The following table holds calculated density, Fermi velocity and band gap for 6 crystals that contain lithium. The calculations used PBE+D3(BJ) and were run in CP2K.

| crystal | density (g/cm³) | mean Fermi velocity (×10⁵ m/s) | band gap (eV) |
|---|---|---|---|
| LiZn (Fd-3m) | 4.43 | 10.364 | 0.000 |
| LiCd (Fd-3m) | 5.56 | 10.534 | 0.000 |
| LiMgSn (half-Heusler) | 3.85 | 9.228 | 0.000 |
| Ca2LiIn (Heusler) | 3.04 | 3.741 | 0.000 |
| Li3Ag (I4/mmm) | 3.48 | 8.090 | 0.000 |
| LiAlAg2 (Heusler) | 6.91 | 12.380 | 0.000 |

The density ranges from 3.04 g/cm³ for Ca2LiIn to 6.91 g/cm³ for LiAlAg2. Ranking the crystals by density gives exactly the ranking by Fermi velocity.